Here are 11 films with (001) faces. The columns show mean nearest-neighbour distance, surface energy, net spin moment per atom and work function. These are calculated values. The method is PBEsol, and the program is the unnamed code.

| crystal | crystal structure | film | mean nearest-neighbour distance (Å) | surface energy (J/m²) | net moment per atom (μB) | work function (eV) |
|---|---|---|---|---|---|---|
| Co2Cu(001) | P2/m | 12.1 Å | 2.4034 | 1.990 | 1.127 | 5.062 |
| CoRh(001) | C2/m | 15.8 Å | 2.5090 | 2.652 | 1.150 | 4.933 |
| FeCo(001) | Imma | 4.0 Å | 2.3383 | 2.547 | 2.239 | 4.909 |
| Fe2Ni(001) | I4/mmm | 11.1 Å | 2.4375 | 2.979 | 1.896 | 4.858 |
| Co3Ni2Pt(001) | I4_1/amd | 10.5 Å | 2.4577 | 2.877 | 1.201 | 4.834 |
| MnReGe2(001) | P2_1 | 9.6 Å | 2.3902 | 2.248 | 0.447 | 4.662 |
| FeNi(001) | Pmma | 8.6 Å | 2.4235 | 2.427 | 1.657 | 4.648 |
| MnSi(001) | P2_13 | 11.2 Å | 2.2994 | 2.485 | 0.705 | 4.356 |
| Co6Ru(001) | C2/m | 5.5 Å | 2.3878 | 3.199 | 1.398 | 4.253 |
| Mn2Fe3(001) | C2/m | 8.8 Å | 2.3912 | 3.072 | 2.052 | 4.122 |
| Sr2VO4(001) | I4/mmm | 18.8 Å | 2.0907 | 0.682 | 0.112 | 1.845 |

- There is a trend here. Where the surface energy is higher, the net spin moment per atom is mostly larger as well.
- Not every pair fits. Co6Ru(001) has the higher surface energy, 3.199 J/m² compared with 2.547 J/m² for FeCo(001). Its net spin moment per atom, 1.398 μB, is smaller than the 2.239 μB of FeCo(001).
- CoRh(001) and FeNi(001) break the tendency too. CoRh(001) has the higher surface energy, with 2.652 J/m² against 2.427 J/m². Yet its net spin moment per atom is smaller. It is 1.150 μB, against 1.657 μB for FeNi(001).
- The top value of the surface energy belongs to Co6Ru(001): 3.199 J/m². The bottom value belongs to Sr2VO4(001): 0.682 J/m².